# Density and formation energy of crystals that contain cobalt from calculation

We calculate the density and formation energy of 15 crystals that contain cobalt with r2SCAN+rVV10, using the unnamed plane-wave code, and collect the results in the table below. Unlike the other columns, the mean atomic mass comes from the chemical formula, not from a calculation.

| crystal | structure | density (g/cm³) | mean atomic mass (u) | formation energy (eV/atom) |
|---|---|---|---|---|
| Co2Pd3Si10 | I4/mmm | 5.56 | 48 | -0.2797 |
| In2Co6CN | Fm-3m | 9.08 | 61 | -0.0136 |
| Ti2CoNi2Si4 | P3m1 | 5.19 | 43 | -0.6177 |
| ZrTiCo2Sb2 | P-4m2 | 7.90 | 83 | -0.7178 |
| ZrCoGe2 | P4/nmm | 7.74 | 74 | -0.5405 |
| CoRu2 | P-62m | 11.71 | 87 | 0.2012 |
| CoPbH3 | Cmcm | 8.03 | 54 | 0.2794 |
| CoNiPdIrSi8 | R3m | 6.33 | 53 | -0.3784 |
| HfCoF6 | Fm-3m | 4.55 | 44 | -3.3013 |
| CoNiPdRuSi8 | R3m | 5.48 | 46 | -0.3314 |
| CoNiPdPtSi8 | R3m | 6.28 | 54 | -0.3380 |
| ZnCoTe2 | P-4m2 | 6.01 | 95 | -0.1494 |
| Co4SiGe | P-6m2 | 8.73 | 56 | -0.0637 |
| CoNiPtSi3 | R3m | 8.21 | 66 | -0.3261 |
| Al2InFe3Co6 | Immm | 8.08 | 57 | -0.2525 |

You can see a tendency for the formation energy to be higher where the density is higher. ZrTiCo2Sb2 and Co2Pd3Si10 go against the tendency. The density of ZrTiCo2Sb2 is higher (7.90 g/cm³, compared with 5.56 g/cm³), and still its formation energy is lower: -0.7178 eV/atom compared with -0.2797 eV/atom. These calculations do not tell us whether all of these crystals can be made. Some of them exist only on paper.